Calculations with PBEsol in Quantum ESPRESSO give the formation energy, density and mean nearest-neighbour distance of the 13 crystals of space group P4/mmm shown in the table. Mean atomic masses derive from the formulas, not from the calculations.

```
crystal     formation energy (eV/atom)  mean atomic mass (u)  density (g/cm³)  mean nearest-neighbour distance (Å)
AuHg2                           0.0406                   199           14.007                                 2.86
LiCdHg6                        -0.1260                   165           12.792                                 3.08
Y2InPdPb4                      -0.4282                   153           10.383                                 3.19
V2MnNi                         -0.1484                    54            7.729                                 2.46
BaCaHf2O6                      -3.3972                    63            7.534                                 2.21
HfMoSi4                        -0.5199                    64            7.407                                 2.63
Ba2YTaO6                       -3.2163                    64            7.122                                 2.21
W2MoO9                         -2.0818                    51            6.123                                 1.90
Ca2ZnCdO4                      -2.0802                    40            5.353                                 2.31
Na2NbSbO6                      -2.0443                    36            4.859                                 2.13
Cs2LiAsBr6                     -1.3367                    83            4.383                                 2.82
Ca6SbPN2                       -1.1493                    42            3.298                                 2.55
K2PdCl4                        -1.4255                    47            2.739                                 2.56
```

The highest formation energy, 0.0406 eV/atom, belongs to AuHg2, the lowest, -3.3972 eV/atom, to BaCaHf2O6. Mean nearest-neighbour distance and formation energy tend to rise together, a larger mean nearest-neighbour distance mostly going with a higher formation energy. Cs2LiAsBr6 departs from this: its mean nearest-neighbour distance is larger than that of V2MnNi (2.82 Å against 2.46 Å), yet its formation energy is lower (-1.3367 eV/atom against -0.1484 eV/atom). The mean nearest-neighbour distance of AuHg2 (2.86 Å) is close to that of Cs2LiAsBr6 (2.82 Å), while the formation energy is 0.0406 eV/atom and -1.3367 eV/atom respectively. Calculations of this kind do not show whether all of these crystals can be made, and some exist only on paper.